Below are mean nearest-neighbour distance and surface energy of 8 films that contain silicon. We calculated them with UPET at the PET-OMat-S level.

```
crystal           crystal structure    film  mean nearest-neighbour distance (Å)  surface energy (J/m²)
Si2C(110)                      Imma  11.3 Å                               1.8212                    1.1
CeRu2Si2(100)                I4/mmm   4.2 Å                               2.4228                    1.9
Co2NiSi6(100)                  Immm   7.6 Å                               2.3083                    1.5
TiSi(001)                      Pnma   4.9 Å                               2.4675                    2.3
Si2GeC(11-20)                  P3m1   3.4 Å                               1.9990                    0.4
BaSi2(11-20)                  P-3m1   8.1 Å                               2.7625                    0.5
SiO2(001)                  P4_12_12   8.8 Å                               1.5967                    1.9
TaSi2SnC2(11-20)               P3m1   7.8 Å                               2.0303                    1.6
```

BaSi2(11-20) has the largest mean nearest-neighbour distance here (2.7625 Å). SiO2(001) has the smallest (1.5967 Å). In these crystals, surface energy and mean nearest-neighbour distance do not appear to be related in any clear way.